## Calculated net spin moment per atom and lattice parameter a of crystals of space group Pmmm that contain platinum

The net spin moment per atom and lattice parameter a of 7 crystals of space group Pmmm that contain platinum were computed with VASP 6.6.1, using PBEsol, and are shown in the following table. The mean atomic mass in the table is not a result of the calculations. It follows directly from the formula.

```json
[
  {"crystal": "Fe6Co5Pt", "net moment per atom (μB)": 2.1, "a (Å)": 2.8023, "mean atomic mass (u)": 69},
  {"crystal": "MnCoNi5Pt", "net moment per atom (μB)": 1.0, "a (Å)": 3.5806, "mean atomic mass (u)": 75},
  {"crystal": "Fe3Co3Pt2", "net moment per atom (μB)": 1.7, "a (Å)": 3.6122, "mean atomic mass (u)": 92},
  {"crystal": "Ni3Pt", "net moment per atom (μB)": 0.6, "a (Å)": 2.5998, "mean atomic mass (u)": 93},
  {"crystal": "Co4PdPt3", "net moment per atom (μB)": 1.1, "a (Å)": 2.6484, "mean atomic mass (u)": 116},
  {"crystal": "NiPd2Pt2Ge", "net moment per atom (μB)": 0.2, "a (Å)": 4.0745, "mean atomic mass (u)": 122},
  {"crystal": "CoNiPt2", "net moment per atom (μB)": 0.8, "a (Å)": 2.6658, "mean atomic mass (u)": 127}
]
```

The mean atomic mass does not follow the lattice parameter a in any clear way here. No crystal in the table exceeds the lattice parameter a of NiPd2Pt2Ge, which is 4.0745 Å, and none falls below that of Ni3Pt, which is 2.5998 Å.